**Effective electron mass and minimum direct gap of crystals of three elements**

I ran LDA calculations in VASP for 10 crystals of three elements. The table gives their effective electron mass and minimum direct gap. The structures were not relaxed with the method used here. That step was done with PBE+D3(BJ). The mean atomic mass column comes straight from the formula, not from any calculation.

```
crystal   structure  electron mass (mₑ)  minimum direct gap (eV)  mean atomic mass (u)
Bi2I3Br3         Cm                0.41                    2.145                 129.8
ZnPb3O4        I4mm                0.48                    1.793                  93.9
In2SeS        P-3m1                0.07                    0.342                  85.2
HfPtS4         P2/m                0.42                    0.798                  83.6
ZrPtS4         P2/m                0.43                    0.682                  69.1
Mo2SeS3       P-3m1                0.64                    1.585                  61.2
MgCdCl4        P2/c                0.42                    3.711                  46.4
GaCuCl4        C2/m                0.56                    0.692                  45.8
Ga4N3Cl3         Cm                0.28                    1.967                  42.7
MgZnCl4        C2/m                0.42                    4.235                  38.6
```

Mo2SeS3 has the largest effective electron mass in the table, at 0.64 mₑ. In2SeS has the smallest, at 0.07 mₑ. Sorting by effective electron mass doesn't bring the minimum direct gap into any clear order.